### Crystals that contain hafnium: band gaps

The following table gathers calculated band gaps for 10 crystals that contain hafnium. The calculations were performed in GPAW 26.7.0 at the HSE06@PBE level. The calculations start from structures that had been relaxed with PBEsol. The mean atomic mass is not a result of the calculations but follows directly from the chemical formula.

```
crystal             mean atomic mass (u)  band gap (eV)
HfSi5N8 (Pm)                       30.78          4.364
HfSi2N4 (Pm)                       41.53          3.620
HfSi2C3 (P3m1)                     45.12          1.825
HfIn2GeO7 (Cm)                     53.89          4.136
Sr2HfSnO6 (Pmna)                   56.84          4.520
SrCaHf2O6 (P4/mmm)                 58.07          5.582
HfCdO3 (C2/m)                      67.78          4.075
HfO2 (C2/m)                        70.16          6.800
HfSnPb2O6 (I4/m)                   80.76          3.419
Hf3SnSe8 (P-4)                    107.16          2.136
```

Within this table, the band gap and the mean atomic mass show no clear relation to one another. For the other crystals the mean band gap is 2.986 eV, while for the 6 that contain oxygen it is 4.755 eV. The band gap is largest for HfO2, with 6.800 eV, and smallest for HfSi2C3, with 1.825 eV.